The values below are calculated, not measured. They give the formation energy and volume per atom of 11 crystals of space group Pmmm, from LDA runs in CP2K 2026.2. The calculations do not give the mean atomic mass. We obtain it from the formula.

| crystal | formation energy (eV/atom) | mean atomic mass (u) | volume per atom (Å³) |
|---|---|---|---|
| ZnCd2Br4F2 | -1.341 | 72.0 | 27.4 |
| KAgBr2 | -1.253 | 76.7 | 26.9 |
| AlIn3Sb4 | 0.098 | 107.3 | 25.8 |
| AlIn3As4 | 0.047 | 83.9 | 21.6 |
| AlIn3P4 | 0.102 | 61.9 | 19.5 |
| GaCdCu | 0.023 | 81.9 | 17.3 |
| Ti3MoSi4 | -0.482 | 44.0 | 13.8 |
| Y2InN3 | -1.434 | 55.8 | 13.5 |
| Y2ScInN4 | -1.631 | 49.2 | 12.9 |
| SiGeSn6O16 | -1.974 | 44.5 | 10.9 |
| Mg2ZnCuO4 | -1.968 | 30.2 | 9.2 |

As a rule, the mean atomic mass is higher where the formation energy is higher. The rule does not always hold. GaCdCu and AlIn3P4 are a counterexample. With 0.102 eV/atom against 0.023 eV/atom, AlIn3P4 has the higher formation energy. But its mean atomic mass is lower: 61.9 u, against 81.9 u for GaCdCu.